Calculated densities, crystals that contain tungsten

I computed densities for 10 crystals that contain tungsten with PBEsol, using VASP. The results are in the table. The mean atomic mass is not computed. I derived it from the formula.

| crystal | mean atomic mass (u) | density (g/cm³) |
|---|---|---|
| Co2W2BAs (Pmn2_1) | 95 | 13.60 |
| CrW3O12 (P4/mmm) | 50 | 6.20 |
| Al2WB2 (Imm2) | 52 | 6.94 |
| Pd3W3Si2Ge (P-6) | 111 | 12.79 |
| MgWO4 (I4_1/amd) | 45 | 5.94 |
| Zr2Al12WMo (Pmmm) | 49 | 5.12 |
| CrW2O9 (P-3m1) | 47 | 6.00 |
| W4Si7Ge (Imm2) | 84 | 10.24 |
| W3Mo2 (C2/m) | 149 | 15.85 |
| TaNbAl12W2 (Pmmm) | 60 | 6.57 |

The density and the mean atomic mass tend to rise together in this table. One exception: Co2W2BAs has a higher density than Pd3W3Si2Ge, 13.60 g/cm³ against 12.79 g/cm³, but its mean atomic mass is lower, 95 u against 111 u.

More room per atom explains the result. Pd3W3Si2Ge has heavier atoms than Co2W2BAs, but a volume per atom of 14.425 Å³ against 11.626 Å³ makes it the less dense of the two. Of all entries, W3Mo2 has the highest density (15.85 g/cm³) and Zr2Al12WMo the lowest (5.12 g/cm³). 3 crystals contain oxygen. Their density averages 6.05 g/cm³, against 10.16 g/cm³ for the remaining ones.